Calculated band gap, lattice parameter a and density of crystals of space group P4bm

This table collects band gap, lattice parameter a and density for 6 crystals of space group P4bm, each calculated with PBE in Quantum ESPRESSO 7.5.

| crystal | band gap (eV) | a (Å) | density (g/cm³) |
|---|---|---|---|
| Ba2ZrSi2O8 | 4.485 | 8.841 | 4.4 |
| Ba2HfSi2O8 | 4.464 | 8.811 | 5.2 |
| Sr2ZrSi2O8 | 3.957 | 8.716 | 3.9 |
| Sr2HfSi2O8 | 3.889 | 8.694 | 4.7 |
| Ba2TiSi2O8 | 3.861 | 8.622 | 4.3 |
| Sr2TiSi2O8 | 4.015 | 8.492 | 3.7 |

The lattice parameter a is largest for Ba2ZrSi2O8 and smallest for Sr2TiSi2O8, at 8.841 Å and 8.492 Å respectively. As a rule, the entries with a larger band gap are also those with a larger lattice parameter a. Sr2TiSi2O8 and Sr2HfSi2O8 go against this: Sr2TiSi2O8 has the larger band gap of the two (4.015 eV against 3.889 eV), yet its lattice parameter a is smaller, 8.492 Å against 8.694 Å. In Ba2TiSi2O8 8.622 Å, Ba2ZrSi2O8 8.841 Å, Ba2HfSi2O8 8.811 Å, only one element changes, going down a group, but the lattice parameter a shows no steady direction. For the 3 entries that contain strontium, the mean lattice parameter a comes to 8.634 Å, while the rest come to 8.758 Å.